For 9 crystals that contain hafnium, the maximum atomic spin moment and mean nearest-neighbour distance shown below come from calculations with PBEsol, run in the unnamed code. Mean atomic mass comes straight from the formula rather than from the calculations.

```
crystal,max. spin moment of an atom (μB),mean atomic mass (u),mean nearest-neighbour distance (Å)
HfMn3Fe3Si6 (P2),1.5,52.26,2.4031
HfTi2VO8 (P-1),0.7,37.76,1.9389
HfCoF6 (Fm-3m),2.6,43.93,1.9992
ZrHfV2N4 (Cmmm),0.7,53.45,2.1671
HfFePd6 (P4/mmm),3.4,109.11,2.7258
HfTiMo2O8 (P2/m),0.9,45.52,1.9946
HfVSe4 (P2_1/c),1.2,90.89,2.4895
ZrHfFe4 (P-6m2),1.7,82.18,2.5702
HfMn5As4 (Cm),3.0,75.29,2.4432
```

Looking at mean nearest-neighbour distance alone, HfFePd6 leads with 2.7258 Å, and HfTi2VO8 trails with 1.9389 Å. As a rule, mean atomic mass and mean nearest-neighbour distance rise together in this table. ZrHfV2N4 and HfMn3Fe3Si6 go against this tendency. ZrHfV2N4 has the higher mean atomic mass (53.45 u against 52.26 u), yet its mean nearest-neighbour distance is smaller than that of HfMn3Fe3Si6: 2.1671 Å compared with 2.4031 Å.